All values of elastic constant C12 and elastic constant C44 in the table refer to 20 crystals of space group P4/mmm and were computed with GPAW 26.7.0 at the PBEsol level.

| crystal | C12 (GPa) | C44 (GPa) |
|---|---|---|
| KMg4As2P | 14 | 2 |
| LiLaAg2 | 20 | 26 |
| K4HF3 | 22 | 13 |
| NaLiCl2 | 23 | 16 |
| LiAgCl2 | 43 | 11 |
| LuAlIn2 | 43 | 39 |
| InTlBi2 | 43 | 14 |
| GaInSe2 | 46 | 18 |
| Al3Ag | 58 | 40 |
| InAlN2 | 68 | 175 |
| Lu3InN4 | 88 | 128 |
| SrZrSeO2 | 99 | 31 |
| BaZrSeO2 | 120 | 34 |
| SrCuO2 | 131 | 53 |
| Al2NiRu | 142 | 116 |
| ScAlIn2O6 | 151 | 37 |
| NiPt | 161 | 139 |
| TiTa2Ru3 | 175 | 91 |
| ZrTiN2 | 209 | 142 |
| TaMo7 | 212 | 105 |

In general, a higher elastic constant C44 goes along with a higher elastic constant C12 in this set. Not all pairs follow the trend. For InAlN2, the elastic constant C44 is higher than for ScAlIn2O6 (175 GPa against 37 GPa), while the elastic constant C12 of InAlN2 (68 GPa) is lower than that of ScAlIn2O6 (151 GPa). Another case of this kind is LiLaAg2, whose elastic constant C44 of 26 GPa exceeds the 11 GPa of LiAgCl2, yet whose elastic constant C12 of 20 GPa is lower than the corresponding 43 GPa.